The table lists volume per atom, longitudinal speed of sound, elastic constant C11 and elastic constant C44 for 14 crystals of three elements, calculated with PET-OMat-S in UPET.

| crystal | volume per atom (Å³) | longitudinal speed of sound (km/s) | C11 (GPa) | C44 (GPa) |
|---|---|---|---|---|
| Cs5AgSe3 (P-62m) | 48.1 | 1.87 | 20.4 | 0.59 |
| AlGa2Bi3 (P6_3mc) | 33.8 | 3.09 | 63.3 | 16.62 |
| CsK3Cl4 (R-3m) | 35.2 | 3.33 | 24.3 | 10.93 |
| Zn4HgTe5 (I-4) | 30.9 | 3.35 | 62.0 | 26.80 |
| CaIn2Si2 (P4mm) | 28.5 | 4.20 | 69.9 | 15.60 |
| Fe2PdPt5 (I4/mmm) | 14.8 | 4.25 | 327.2 | 102.68 |
| Ti2CuAg (P4mm) | 15.7 | 5.09 | 151.8 | 83.33 |
| Al3PtRu2 (P4/mmm) | 13.8 | 5.75 | 285.7 | 99.17 |
| NiRu3Si8 (R-3m) | 14.8 | 5.96 | 180.4 | 41.54 |
| TaMo3N4 (R-3m) | 10.4 | 6.19 | 402.7 | 132.12 |
| Al5Co4Pt (P4/mmm) | 12.2 | 6.23 | 294.9 | 114.61 |
| Ta3Nb5P8 (P3m1) | 16.1 | 6.57 | 274.5 | 181.64 |
| Be4SeS3 (P-43m) | 15.2 | 7.69 | 148.0 | 76.94 |
| Si14GeC (P-4m2) | 19.0 | 8.15 | 181.7 | 74.49 |

As elastic constant C44 rises, elastic constant C11 mostly rises too. Compare Ta3Nb5P8 with Fe2PdPt5. With 181.64 GPa, Ta3Nb5P8 has the higher elastic constant C44 (against 102.68 GPa), yet its elastic constant C11 of 274.5 GPa is lower than the 327.2 GPa of Fe2PdPt5. Of all entries, Ta3Nb5P8 has the highest elastic constant C44 (181.64 GPa) and Cs5AgSe3 the lowest (0.59 GPa).